This table lists 9 point defects in crystals that contain nitrogen together with their outward shift of the neighbours and defect formation energy, each computed with PBE+D3(BJ) as implemented in VASP.

```
crystal    crystal structure                                      defect  mean outward shift of neighbours (Å)  defect formation energy (eV)
ZrIN                    R-3m                 N vacancy, cell of 23 atoms                                  0.05                         3.111
ZrNCl                   R-3m                 N vacancy, cell of 23 atoms                                  0.02                         3.245
AlBPN                  P-6m2                 B vacancy, cell of 35 atoms                                 -0.07                         3.352
ZrBrN                   Pmmn                 N vacancy, cell of 23 atoms                                  0.06                         3.751
HfNCl                   Pmmn                Cl vacancy, cell of 23 atoms                                  0.02                         4.532
ZnSiN2                   R3m                Si vacancy, cell of 27 atoms                                  0.49                         5.366
Al2GaB3N6                 Cm   B vacancy (site 2 of 3), cell of 35 atoms                                  0.29                         6.717
AlBN2                     Cm   B vacancy (site 1 of 3), cell of 35 atoms                                  0.29                         6.998
Hf2BrN2Cl                R3m  Hf vacancy (site 2 of 2), cell of 23 atoms                                  0.14                        12.020
```

Across the table, the defect formation energy spans from 3.111 eV in the N vacancy in ZrIN up to 12.020 eV in the Hf vacancy in Hf2BrN2Cl. On the whole, the data show a positive tendency, with a higher defect formation energy mostly found alongside a larger outward shift of the neighbours. The Si vacancy in ZnSiN2 and the Hf vacancy in Hf2BrN2Cl run counter to this tendency. The outward shift of the neighbours of the Si vacancy in ZnSiN2 (0.49 Å) exceeds that of the Hf vacancy in Hf2BrN2Cl (0.14 Å), whereas the defect formation energy of the Si vacancy in ZnSiN2 (5.366 eV) is lower than that of the Hf vacancy in Hf2BrN2Cl (12.020 eV).